Quantum ESPRESSO was used to compute the bulk modulus and mean nearest-neighbour distance of 11 crystals with the fcc structure with LDA. The table collects the results.

```
crystal,bulk modulus (GPa),mean nearest-neighbour distance (Å)
Pb,52,3.4455
Pd,229,2.7188
Pt,311,2.7516
Rh,319,2.6578
Au,198,2.8593
Al,85,2.8181
Ti,122,2.8311
Ru,362,2.6485
Co,275,2.4229
Ag,141,2.8305
Ir,406,2.6955
```

Sort the crystals by mean nearest-neighbour distance, and the bulk modulus mostly falls as you go. The tendency does not hold for Au and Al. With 2.8593 Å against 2.8181 Å, Au has the larger mean nearest-neighbour distance, but with 198 GPa against 85 GPa, its bulk modulus is higher. Ir has the highest bulk modulus in the table, at 406 GPa. Pb has the lowest, at 52 GPa.